# Computed values of band gap and formation energy for crystals of space group P1 that contain phosphorus

The table lists the band gap and formation energy of 12 crystals of space group P1 that contain phosphorus, calculated with PBEsol in GPAW. The column of mean atomic mass depends only on the formula of each crystal, not on the calculations.

```
crystal	band gap (eV)	mean atomic mass (u)	formation energy (eV/atom)
BPO4	5.572	18	-2.22
Si2As3PO14	2.749	27	-1.69
Zn4PC4N7	2.570	27	0.01
Be2SiGeAsP3	0.609	36	-0.29
AlInB6As4P4	0.000	39	-0.01
Be2SiGeAs2P2	0.561	41	-0.26
Be2SiGeAs3P	0.527	47	-0.22
Al5InAs3P3	1.360	47	-0.45
LiZnPTeSe3	1.089	67	-0.40
Zn6As2PBr3	0.345	68	-0.36
Cd4SiGe3As4P4	0.454	70	-0.09
AlIn3Bi2P2	0.000	106	-0.04
```

Crystals with a larger band gap generally have a lower mean atomic mass. LiZnPTeSe3 departs from this tendency: its band gap is larger than that of AlInB6As4P4 (1.089 eV against 0.000 eV), yet its mean atomic mass is higher (67 u against 39 u). The 8 crystals in the table that contain arsenic differ in mean band gap from the others: 0.826 eV compared with 2.308 eV.